**Calculated band gaps of crystals that contain oxygen**

The band gaps given here for 8 crystals that contain oxygen were obtained by calculation, with PBE as the method and ABINIT 10.8.3 as the code. While the other values are calculated, the mean atomic mass is simply obtained from the chemical formula.

```
crystal	band gap (eV)	mean atomic mass (u)
VMnO4 (Cmmm)	0.00	28
In2O3 (R3m)	0.44	56
Sr2HfO4 (I4/mmm)	3.75	60
ZrHf2TaO8 (Pmm2)	0.00	63
Ta2Pb2O7 (Fd-3m)	1.63	81
Li2NbBiO6 (R3)	1.48	41
CaHfO3 (cubic perovskite)	3.68	53
TiAlBi2O6 (P4/mmm)	0.00	59
```

The crystals Sr2HfO4 and TiAlBi2O6 have nearly the same mean atomic mass (60 u and 59 u) but clearly different values of band gap, 3.75 eV and 0.00 eV respectively. The values for mean atomic mass and band gap appear unrelated in this table. Averaged over the 3 crystals that contain hafnium, the band gap is 2.48 eV. For the rest of the table the mean is 0.71 eV.

The band gaps obtained here with PBE are usually below those found by measurement.